## Calculated mean nearest-neighbour distance and density for crystals that contain antimony

Calculated data: mean nearest-neighbour distance and density of 7 crystals that contain antimony. Method: PBE+D3(BJ). Program: unnamed code.

```
crystal,mean nearest-neighbour distance (Å),density (g/cm³)
Sb2As2Te3Se2S (C2/m),2.7409,6.1
NbSbC2 (R3m),2.0933,5.5
MgSbSe3 (R-3),2.5615,4.9
Sb2As2Te3SeS2 (P-1),2.6367,5.8
GaSbTe2S (R3m),2.7675,6.0
InSbTe3 (C2/m),2.8937,6.7
BiSbSe3 (P2_1/m),2.8205,6.9
```

Mean nearest-neighbour distance and density tend to rise together. Where the mean nearest-neighbour distance is larger, the density is mostly higher. Compare MgSbSe3 with NbSbC2. MgSbSe3 has the larger mean nearest-neighbour distance (2.5615 Å against 2.0933 Å), but its density is lower (4.9 g/cm³ against 5.5 g/cm³). The highest density is that of BiSbSe3, at 6.9 g/cm³. The lowest density is that of MgSbSe3, at 4.9 g/cm³.